The following table gives the density and volume per atom for 9 crystals that contain silicon. These values come from r2SCAN+D3(BJ) calculations carried out in GPAW.

| crystal | structure | density (g/cm³) | volume per atom (Å³) |
|---|---|---|---|
| SiC | Cmmm | 2.32 | 14.38 |
| Si3N4 | P6_3/m | 3.20 | 10.39 |
| SiC | P6_3mc | 3.23 | 10.29 |
| Si5Ge4C3 | P3m1 | 3.83 | 16.88 |
| Ga4SiGeSe2 | I-4 | 4.80 | 23.23 |
| CdSiN2 | P-6m2 | 4.99 | 14.03 |
| SiPbAs2 | R3m | 5.53 | 28.91 |
| CrSiTe3 | R-3 | 5.58 | 27.55 |
| Cd2Si | antifluorite | 6.50 | 21.55 |

Of the crystals in the table, SiPbAs2 has the largest volume per atom (28.91 Å³) and SiC (P6_3mc) the smallest volume per atom (10.29 Å³). Where the volume per atom is larger, the density is usually higher too.

SiC (Cmmm) departs from this trend. Its volume per atom is larger than that of SiC (P6_3mc) (14.38 Å³ against 10.29 Å³), yet its density is lower (2.32 g/cm³ against 3.23 g/cm³). Density is the ratio of mean atomic mass to volume per atom. The conversion from u per Å³ to g/cm³ is a factor of 1.6605. For the 3 crystals that contain carbon, the mean volume per atom is 13.85 Å³. The remaining crystals average 20.94 Å³.